I ran PBEsol calculations in SIESTA for 15 crystals that contain chromium, and the table below gives the formation energy, volume per atom, maximum atomic spin moment and density that came out of them. These calculations do not settle whether each of these crystals can be made, and some of them exist only on paper.

| crystal | formation energy (eV/atom) | volume per atom (Å³) | max. spin moment of an atom (μB) | density (g/cm³) |
|---|---|---|---|---|
| TiCrN2 (P4/mmm) | −1.49 | 9.0 | 2.276 | 5.9 |
| VCrO4 (Cmmm) | −2.30 | 9.5 | 2.161 | 4.9 |
| Cr2CuO3 (C2/m) | −1.31 | 10.0 | 3.329 | 6.0 |
| CrNF (Cmmm) | −1.20 | 10.3 | 2.403 | 4.6 |
| MnCrN2F2 (Cmm2) | −1.14 | 10.6 | 3.460 | 4.5 |
| Zr3HfCr2N6 (P-3m1) | −1.43 | 11.0 | 2.357 | 8.0 |
| Mn2CrS3 (C2/m) | −0.70 | 14.0 | 3.402 | 5.1 |
| Nb2CrFe (P4/mmm) | −0.02 | 14.1 | 0.742 | 8.6 |
| Zn2CrAu (P4/mmm) | 0.02 | 14.4 | 3.331 | 10.9 |
| CrCuS2 (R-3m) | −0.49 | 17.7 | 2.774 | 4.2 |
| Mn2CrSe3 (C2/m) | −0.36 | 18.0 | 4.123 | 6.1 |
| LaCrGe3 (P6_3/mmc) | −0.48 | 18.6 | 1.583 | 7.3 |
| NaCrWS4 (P2/m) | −0.81 | 19.2 | 2.363 | 4.8 |
| CrInF4 (P-43m) | −2.02 | 20.3 | 2.778 | 3.3 |
| CrPtTe4 (P-3m1) | −0.25 | 25.0 | 3.171 | 8.4 |

I looked for a link between the formation energy and the maximum atomic spin moment, but within this table there is none that stands out. If you separate out the 3 crystals that contain manganese, their mean maximum atomic spin moment is 3.662 μB, against 2.439 μB for the remaining ones. Mn2CrSe3 comes out with the largest maximum atomic spin moment in the table (4.123 μB), and Nb2CrFe with the smallest maximum atomic spin moment (0.742 μB).